**Table of energy above the bulk and ionisation energy for sheets that contain scandium**

This table contains 6 sheets that contain scandium. For each, the energy above the bulk and ionisation energy were calculated with r2SCAN+D3(BJ) in VASP.

```
crystal	form	energy above the bulk (J/m²)	ionisation energy (eV)
ScHO2	single layer	0.915	5.42
ScSiTe3	single layer	0.282	5.63
ScAgP2S6	single layer	0.294	6.36
ScSiSe3	2 layers	0.312	6.43
ScAlCl6	single layer	0.183	8.39
ScCl3	single layer	0.178	8.54
```

Crystals with a higher energy above the bulk tend to have a lower ionisation energy. Compared with ScSiTe3, ScSiSe3 has a higher energy above the bulk (0.312 J/m² against 0.282 J/m²) but an ionisation energy that is higher (6.43 eV against 5.63 eV). This pair runs against the tendency. ScHO2 shows the highest energy above the bulk in the table, 0.915 J/m². The lowest energy above the bulk, 0.178 J/m², belongs to ScCl3.